Calculations with PET-OMat-S in UPET provided the lattice parameter c, elastic constant C12, longitudinal speed of sound and transverse speed of sound for the 15 crystals with the hcp structure in the following table.

\begin{tabular}{lrrrr}
\hline
crystal & c (Å) & C12 (GPa) & longitudinal speed of sound (km/s) & transverse speed of sound (km/s) \\
\hline
Re & 4.4752 & 254.25 & 5.025 & 2.62 \\
Pt & 4.6576 & 237.80 & 3.727 & 1.19 \\
Ni & 4.0729 & 153.86 & 5.832 & 2.93 \\
Au & 4.8825 & 134.92 & 2.862 & 0.84 \\
Cu & 4.1904 & 123.31 & 4.810 & 2.32 \\
Co & 4.0110 & 100.95 & 5.506 & 3.21 \\
Zr & 5.1488 & 76.35 & 4.425 & 2.10 \\
Ag & 4.7811 & 74.16 & 3.456 & 1.57 \\
Al & 4.7858 & 69.34 & 5.889 & 2.24 \\
Be & 3.5555 & 66.05 & 12.313 & 8.16 \\
Ti & 4.6572 & 45.81 & 6.375 & 3.57 \\
Sc & 5.1405 & 35.63 & 5.237 & 2.85 \\
Y & 5.6772 & 20.98 & 3.636 & 2.03 \\
Mg & 5.1629 & 19.12 & 5.691 & 3.32 \\
Gd & 5.7581 & 14.71 & 2.705 & 1.64 \\
\hline
\end{tabular}

Among these crystals, the highest longitudinal speed of sound belongs to Be, at 12.313 km/s, and the lowest to Gd, at 2.705 km/s. Where the transverse speed of sound is higher, the longitudinal speed of sound is in most cases higher too. This does not hold for Co and Al. The transverse speed of sound of Co is higher (3.21 km/s against 2.24 km/s), while its longitudinal speed of sound is lower (5.506 km/s against 5.889 km/s).